# A computational survey of density of states near the Fermi level, density and band gap in crystals of space group R32

The table lists the density of states near the Fermi level, density and band gap of 6 crystals of space group R32, calculated at the r2SCAN level with VASP 6.6.1.

| crystal | DOS within 0.2 eV of the Fermi level (states/eV per atom) | density (g/cm³) | band gap (eV) |
|---|---|---|---|
| LaTi2BiO6 | 0.402 | 7.328 | 0.00 |
| Ag5Sn | 0.272 | 9.980 | 0.00 |
| Cu5Sn | 0.270 | 9.168 | 0.00 |
| Mg5In | 0.382 | 2.926 | 0.00 |
| Au5Sn | 0.265 | 16.578 | 0.00 |
| SrNbAl2O6 | 0.457 | 5.388 | 0.00 |

Among the crystals considered, Au5Sn has the highest density (16.578 g/cm³), while Mg5In has the lowest (2.926 g/cm³). Crystals with a higher density tend to have a lower density of states near the Fermi level. This tendency is not without exceptions. Although LaTi2BiO6 has the higher density (7.328 g/cm³ against 2.926 g/cm³ for Mg5In), its density of states near the Fermi level of 0.402 states/eV per atom is higher than that of Mg5In, 0.382 states/eV per atom.